Crystals that contain magnesium: band gaps

Here are 11 crystals that contain magnesium together with their band gaps. These values are calculated, not measured: the method is PBE+D2, and the program is Quantum ESPRESSO. The atomic positions and cell shapes were taken from a relaxation with PBEsol. The mean atomic mass needs no calculation of the electronic structure. The formula is enough to give it.

```
crystal            band gap (eV)  mean atomic mass (u)
MgMnSb2 (P4/nmm)            0.00                 80.69
MgCu2SnTe4 (I-4)            0.00                 97.56
Mg2Ag (I4/mmm)              0.00                 52.16
MgCu2GeTe4 (I-4)            0.00                 91.80
MgMnGe (P4/nmm)             0.00                 50.62
Mg2Cd2TeSeS2 (Pm)           0.94                 68.02
Mg2SiSnN4 (I-4)             2.19                 31.43
MgZn5S6 (Pmm2)              2.34                 45.30
Mg6TeSeO12 (R-3)            2.66                 27.22
MgZr2O5 (Cmcm)              4.39                 35.84
MgO (rock salt)             4.78                 20.15
```

- The 3 crystals that contain oxygen have a mean band gap of 3.94 eV. For the others, the mean is 0.68 eV.
- As a rule, a larger band gap tends to come with a lower mean atomic mass in this table, though not in every case.
- A departure from this is found for Mg2Cd2TeSeS2 and MgMnGe. Although the band gap of Mg2Cd2TeSeS2 is larger (0.94 eV versus 0.00 eV), its mean atomic mass is higher (68.02 u versus 50.62 u).